Crystals that contain nickel compared by transverse speed of sound, elastic constant C11 and density

The table below lists the calculated transverse speed of sound, elastic constant C11 and density of 17 crystals that contain nickel. All values were obtained with HSE06 in the unnamed plane-wave code.

| crystal | structure | transverse speed of sound (km/s) | C11 (GPa) | density (g/cm³) |
|---|---|---|---|---|
| InNi4Ge3 | Im-3m | 1.43 | 174.2 | 8.945 |
| GaNi4Ge3 | Im-3m | 1.50 | 180.2 | 8.812 |
| NiGe2 | fluorite | 2.21 | 164.2 | 7.393 |
| In2Ni | P4/mmm | 2.21 | 153.8 | 8.180 |
| SrNiF6 | R-3m | 2.21 | 69.1 | 4.361 |
| Sr2NiCuAs2 | P-6m2 | 2.57 | 132.6 | 5.615 |
| ZrNiGe2 | P4/nmm | 3.05 | 205.9 | 7.626 |
| Al4Ni3Rh | P4/mmm | 3.14 | 206.5 | 6.616 |
| NbNi2Rh | P4/mmm | 3.45 | 380.7 | 10.197 |
| GaNi5P | P4/mmm | 3.46 | 310.9 | 8.325 |
| ZrNiGe | half-Heusler | 3.50 | 270.8 | 7.412 |
| TiNi3 | Cu3Au type | 3.50 | 308.1 | 8.202 |
| NbAl5Ni4 | P4/mmm | 3.65 | 242.7 | 6.057 |
| TiNiGe | half-Heusler | 3.75 | 270.1 | 6.763 |
| Al3Ni2Ru | P4/mmm | 4.04 | 306.8 | 6.742 |
| Al2CoNi | Heusler | 4.11 | 249.1 | 5.984 |
| Nb2Al3Ni | P6_3/mmc | 4.44 | 327.1 | 6.126 |

The highest transverse speed of sound in the table belongs to Nb2Al3Ni (4.44 km/s), the lowest to InNi4Ge3 (1.43 km/s). Read row by row, the table suggests that the elastic constant C11 mostly follows the transverse speed of sound upward. The tendency does not hold everywhere. For Al2CoNi, the transverse speed of sound is 4.11 km/s, above the 3.45 km/s of NbNi2Rh, but the elastic constant C11 of Al2CoNi, 249.1 GPa, is lower than that of NbNi2Rh, 380.7 GPa. The comparison of Sr2NiCuAs2 with GaNi4Ge3 yields a further exception. Here Sr2NiCuAs2 shows the higher transverse speed of sound, 2.57 km/s against 1.50 km/s for GaNi4Ge3, and still its elastic constant C11 is lower, namely 132.6 GPa rather than 180.2 GPa. Those 5 crystals that contain aluminium average 3.88 km/s in transverse speed of sound, while the remaining ones average 2.74 km/s.